The table lists 8 crystals with the cubic perovskite structure that contain oxygen together with their elastic constant C44 and volume per atom. All values were calculated with vdW-DF in SIESTA.

\begin{tabular}{lrr}
\hline
crystal & C44 (GPa) & volume per atom (Å³) \\
\hline
MgTaO3 & 13.1 & 13.010 \\
TaZnO3 & 35.6 & 12.922 \\
TaCdO3 & 36.3 & 13.286 \\
TaHgO3 & 47.3 & 13.383 \\
PbZrO3 & 64.9 & 15.125 \\
SnPbO3 & 73.9 & 14.867 \\
HfPbO3 & 76.0 & 14.799 \\
PbTiO3 & 101.4 & 12.881 \\
\hline
\end{tabular}

Now we compare the volume per atom with the elastic constant C44. In this table, no clear relation between them can be seen. Take TaZnO3 (volume per atom 12.922 Å³) and PbTiO3 (volume per atom 12.881 Å³). These values are close. The elastic constants C44, 35.6 GPa and 101.4 GPa, are not.